### Crystals that contain niobium: formation energy, Young's modulus and Debye temperature

For 13 crystals that contain niobium, the formation energy, Young's modulus and Debye temperature were calculated with PBEsol, using the unnamed plane-wave code, and are given below.

| crystal | structure | formation energy (eV/atom) | Young's modulus (GPa) | elastic Debye temperature (K) |
|---|---|---|---|---|
| TaNb3CN3 | P3m1 | -0.635 | 154.58 | 372.8 |
| Ta3Nb | Fm-3m | 0.004 | 170.51 | 263.6 |
| NbSiC2 | R3m | 0.127 | 209.07 | 578.8 |
| Ti3NbSi4 | Pmm2 | -0.532 | 222.90 | 573.4 |
| NbMo | CsCl type | -0.129 | 234.36 | 398.3 |
| TiNbAl12W2 | Pmmm | -0.282 | 239.25 | 553.7 |
| TiNb2CN2 | Amm2 | -1.004 | 424.36 | 730.6 |
| NbMoN2 | P-31m | -0.906 | 488.46 | 712.8 |
| TaNb2CN2 | Amm2 | -1.004 | 511.04 | 664.5 |
| Nb5MoN6 | P-31m | -1.097 | 519.04 | 746.9 |
| TaNb5N6 | P-62m | -1.310 | 536.73 | 714.4 |
| NbMo2N3 | P6_322 | -0.804 | 548.70 | 756.6 |
| Nb2WCN2 | Amm2 | -0.887 | 594.48 | 714.8 |

Crystals with a higher Debye temperature mostly had a lower formation energy. One counterexample was NbSiC2, whose Debye temperature of 578.8 K was higher than that of TaNb3CN3, at 372.8 K. Its formation energy, 0.127 eV/atom, was nevertheless higher than the -0.635 eV/atom found for TaNb3CN3.

Not all of the crystals here are known to be makeable. Calculations of this kind did not decide this, and some exist only on paper.